Table of Poisson's ratio, transverse speed of sound and volume per atom for crystals of space group Fmm2

For 9 crystals of space group Fmm2, the Poisson's ratio, transverse speed of sound and volume per atom were calculated with SevenNet-l3i5 using SevenNet, and the results are collected below.

| crystal | Poisson's ratio | transverse speed of sound (km/s) | volume per atom (Å³) |
|---|---|---|---|
| V4Co2Ni2SiGe3 | 0.42 | 2.3 | 14.062 |
| W3Si4Ge2 | 0.31 | 3.0 | 14.262 |
| W3Si2Ge4 | 0.30 | 2.9 | 14.758 |
| W3SiGe5 | 0.29 | 2.7 | 15.080 |
| Fe2Sn3Pb | 0.38 | 1.4 | 20.136 |
| Al2Ga2AsP3 | 0.29 | 3.3 | 21.431 |
| Fe2SnPb3 | 0.41 | 1.2 | 21.568 |
| Li2ZnGeSe2S2 | 0.32 | 2.1 | 22.018 |
| Al2GaIn5P8 | 0.25 | 3.1 | 24.301 |

The Poisson's ratio is highest for V4Co2Ni2SiGe3, at 0.42, and lowest for Al2GaIn5P8, at 0.25. A higher Poisson's ratio mostly goes with a lower transverse speed of sound, though not in every case. Compared with Fe2Sn3Pb, V4Co2Ni2SiGe3 has a higher Poisson's ratio (0.42 versus 0.38) and yet a higher transverse speed of sound (2.3 km/s versus 1.4 km/s).